The following values of the formation energy, shear modulus and density refer to 8 crystals that contain gallium and were obtained from PET-OMat-S calculations performed with UPET. No calculation enters the mean atomic mass, which is determined by the formula of each crystal.

| crystal | structure | mean atomic mass (u) | formation energy (eV/atom) | shear modulus (GPa) | density (g/cm³) |
|---|---|---|---|---|---|
| Ga12Mo | Im-3 | 71.7 | -0.025 | 9 | 6.75 |
| TiGa2Ag | Heusler | 73.8 | -0.081 | 16 | 7.31 |
| Ga2InSbAs2 | I-4m2 | 87.6 | -0.215 | 29 | 5.24 |
| AlGa3In4As8 | I-4m2 | 80.9 | -0.283 | 30 | 5.05 |
| AlGaInP3 | Cm | 50.7 | -0.420 | 41 | 3.74 |
| GaInCo6N2 | P4/mmm | 56.6 | -0.126 | 85 | 8.60 |
| ScGaInN3 | C2/m | 45.3 | -0.516 | 88 | 6.54 |
| Ta3BeGa | Cmmm | 124.3 | -0.233 | 92 | 13.30 |

Crystals with a higher formation energy tend, on the whole, to have a lower shear modulus. GaInCo6N2 and AlGa3In4As8 illustrate that the relation is not strict: GaInCo6N2 has the higher formation energy of the two (-0.126 eV/atom against -0.283 eV/atom), yet the higher shear modulus (85 GPa against 30 GPa). The highest shear modulus in the table belongs to Ta3BeGa (92 GPa), the lowest to Ga12Mo (9 GPa).